### Point defects in crystals that contain phosphorus: change in volume per atom and density of states near the Fermi level

Values: change in volume per atom and density of states near the Fermi level of 7 point defects in crystals that contain phosphorus, obtained from PBE calculations run in GPAW.

```
crystal   crystal structure                                            defect  change in volume (%)  DOS within 0.4 eV of the Fermi level (states/eV per atom)
InBP2                   R3m                        Hg-doped, cell of 28 atoms                  -1.4                                                       0.15
LaFe4P12               Im-3                                            25% Al                   4.7                                                       0.17
Ir2P           antifluorite                        As-doped, cell of 24 atoms                   1.3                                                       0.36
WMoAsP3                  Cm                                          16.7% Se                   0.3                                                       0.38
TaNbWP3                P3m1                        Pb-doped, cell of 24 atoms                   3.6                                                       0.44
Mn2P                  P-62m                                          11.1% Se                   1.8                                                       0.87
Ti2PBr                P-6m2  11.1% Se, +2% biaxial strain in the (0001) plane                  -0.9                                                       0.88
```

The density of states near the Fermi level does not follow the change in volume per atom in any clear way here. Ti2PBr with 11.1% Se has the highest density of states near the Fermi level in the table, 0.88 states/eV per atom, and Hg-doped InBP2 the lowest, 0.15 states/eV per atom.